Listed here are the formation energy, density and volume per atom of 16 crystals that contain tungsten, as obtained from rev-vdW-DF2 calculations run in VASP. Mind that the mean atomic mass is not calculated here. It is fixed by the chemical formula.

```
crystal,structure,formation energy (eV/atom),mean atomic mass (u),density (g/cm³),volume per atom (Å³)
Ti2WMoS8,Pm,-1.15,52.67,4.80,18.215
VWS4,P-6m2,-1.01,60.50,5.74,17.516
WMo3S8,Imm2,-1.02,60.68,5.64,17.881
W2S3O3,Cmm2,-1.14,63.98,4.57,23.264
TaW2SnS8,P3m1,-0.77,76.98,6.63,19.291
ZrWSn2S4,P-6m2,-0.90,80.09,6.02,22.093
WSn2Se3S3,P3m1,-0.35,83.82,6.11,22.768
NbW3Se3S5,Pm,-0.74,86.80,7.42,19.418
W3MoSe6S2,P3m1,-0.67,98.78,8.25,19.889
NbW2MoSe8,Pmm2,-0.66,99.03,7.89,20.835
WMo3Te4Se4,Pm,-0.41,108.16,7.81,22.988
V3WTe7Se,Pm,-0.28,109.07,7.58,23.882
Ta2W2Se7S,P3m1,-0.72,109.54,8.66,21.012
W2Sn2Te3Se5,P3m1,-0.12,115.23,7.66,24.968
TaWTeSe3,P3m1,-0.51,121.55,8.99,22.454
Zr2W2Te7Se,Pm,-0.42,126.86,7.82,26.935
```

On the whole, a higher formation energy goes together with a higher mean atomic mass in this table. One exception is WSn2Se3S3. Its formation energy is higher than that of Ta2W2Se7S (-0.35 eV/atom against -0.72 eV/atom), and still its mean atomic mass, at 83.82 u, is lower than that of Ta2W2Se7S, at 109.54 u.